# Crystals of space group I4/m: mean nearest-neighbour distance, Debye temperature, elastic constant C12 and shear modulus

The following table collects mean nearest-neighbour distance, Debye temperature, elastic constant C12 and shear modulus for 9 crystals of space group I4/m. These are calculated values, obtained with EAM using LAMMPS.

```
crystal    mean nearest-neighbour distance (Å)  elastic Debye temperature (K)  C12 (GPa)  shear modulus (GPa)
TaPt4                                     2.78                            155     200.52                26.88
Ag4Mo                                     2.88                            233      81.78                32.82
Pd4W                                      2.78                            222     135.28                35.29
Pt4W                                      2.79                            183     199.41                37.44
AlPt4                                     2.77                            252     212.13                60.94
Ni2CuPt12                                 2.68                            267     223.40                73.00
CoNi2Pt12                                 2.68                            270     228.09                74.55
Co2NiPt12                                 2.68                            273     231.91                76.30
AgW4                                      2.76                            348     160.04               120.46
```

There is a tendency in the table for the elastic constant C12 to be lower where the mean nearest-neighbour distance is larger. The tendency is not without exceptions. Compare TaPt4 with AgW4: the mean nearest-neighbour distance of TaPt4, 2.78 Å, is larger than the 2.76 Å of AgW4, and yet the elastic constant C12 of TaPt4, 200.52 GPa, is higher than that of AgW4, 160.04 GPa.